### Distance to the site's neighbours and change in volume per atom calculated for point defects in crystals that contain zirconium

A table of 15 point defects in crystals that contain zirconium is given below, with the distance to the site's neighbours and change in volume per atom of each. These quantities were computed with PET-OMat-S+D3(BJ), and UPET 0.3.1 was used for the calculations.

| crystal | crystal structure | defect | mean distance to neighbours (Å) | change in volume (%) |
|---|---|---|---|---|
| ZrTiPb2O6 | I4mm | 25% Bi | 2.35 | -0.58 |
| ZrSiC2 | P3m1 | 8.33% Nb | 2.05 | -0.57 |
| ZrSeS | C2/m | 8.33% N | 2.06 | -0.45 |
| ZrSn2Se5S | P3m1 | In-doped, cell of 36 atoms | 2.74 | -0.36 |
| ZrHfS4 | P-3m1 | P-doped, cell of 36 atoms | 2.57 | -0.19 |
| Sr2ZrTiO6 | I4/m | 10% La | 2.80 | -0.09 |
| Zr2Hf3Se10 | P-3m1 | Sb-doped, cell of 45 atoms | 2.89 | 0.06 |
| Zr2HfTiO8 | I-42m | F-doped, cell of 24 atoms | 2.03 | 0.11 |
| ZrHf2Se5S | P3m1 | In-doped, cell of 63 atoms | 2.76 | 0.31 |
| ZrO2 | P4_2/nmc | Rh-doped, cell of 48 atoms | 2.00 | 0.43 |
| ZrHfSeS3 | P3m1 | Br-doped, cell of 24 atoms | 2.77 | 0.58 |
| ZrSn2SeS5 | P3m1 | Bi-doped, cell of 36 atoms | 3.05 | 0.86 |
| ZrTi2Pb3O9 | Pm | Hf-doped, cell of 30 atoms | 2.05 | 1.27 |
| ZrHfCl8 | P2 | S-doped, cell of 30 atoms | 2.46 | 1.33 |
| ZrHfO4 | P-4m2 | Bi-doped, cell of 24 atoms | 2.23 | 2.72 |

Of all crystals in the table, Bi-doped ZrHfO4 has the largest change in volume per atom, 2.72 %, while ZrTiPb2O6 with 25% Bi has the smallest change in volume per atom, -0.58 %. A clear link between change in volume per atom and distance to the site's neighbours is not apparent in this set of crystals.